## Summary of densities of states near the Fermi level for crystals of three elements

The table lists the densities of states near the Fermi level of 13 crystals of three elements, calculated with WC in Quantum ESPRESSO 7.5. Structures relaxed previously with LDA were used for these calculations. The mean atomic mass is not a result of the calculations but follows from the formula.

| crystal | structure | DOS within 0.2 eV of the Fermi level (states/eV per atom) | mean atomic mass (u) |
|---|---|---|---|
| NiAg5Sn2 | Pmm2 | 0.3 | 104.43 |
| InBi3N4 | Pm-3m | 0.2 | 99.72 |
| Ta3WN4 | P-3m1 | 0.2 | 97.84 |
| TaAl2Ni | I-4m2 | 0.8 | 73.40 |
| TiTaCo6 | P4/mmm | 1.0 | 72.80 |
| Cu3AsSe4 | I-42m | 0.3 | 72.68 |
| WMo3N4 | P-3m1 | 0.4 | 65.96 |
| BiFeO3 | R3c | 0.6 | 62.56 |
| Co2RuSi | Heusler | 1.3 | 61.76 |
| CrCo2Si | Heusler | 0.5 | 49.49 |
| Ga3InN4 | Pm-3m | 0.1 | 47.50 |
| Si3Ge2C | P3m1 | 0.1 | 40.25 |
| TaSi4C5 | R3m | 0.3 | 35.33 |

No clear relation between the density of states near the Fermi level and the mean atomic mass is found in this table. Averaged over the 3 crystals that contain cobalt, the density of states near the Fermi level is 0.9 states/eV per atom. For the remaining crystals the average is 0.3 states/eV per atom.